**Minimum direct gap and effective electron mass of crystals of three elements from calculation**

Collected here are the minimum direct gap and effective electron mass of 10 crystals of three elements. None of the values is taken from experiment, since each was obtained in an rSCAN calculation with GPAW.

```
crystal      structure  minimum direct gap (eV)  electron mass (mₑ)
KLi7O4           P-43m                      4.7                 0.6
GaAlN2           P-6m2                      2.3                 0.2
Li7AgO4          P-43m                      3.0                 0.6
MgZn2S3           P3m1                      2.9                 0.2
TiPdGe    half-Heusler                      1.6                 1.2
Cs2TeBr6         Fm-3m                      2.5                 0.4
TiNiGe    half-Heusler                      1.6                 0.9
MgZnSe2           P3m1                      2.3                 0.2
Li2GeS3         Cmc2_1                      3.0                 0.7
ScAlN2           P-6m2                      2.4                 0.6
```

Across this table, the effective electron mass and the minimum direct gap show no clear relation to each other. Splitting the table into the 3 crystals that contain lithium and the rest, we obtain mean minimum direct gap values of 3.6 eV and 2.2 eV, respectively.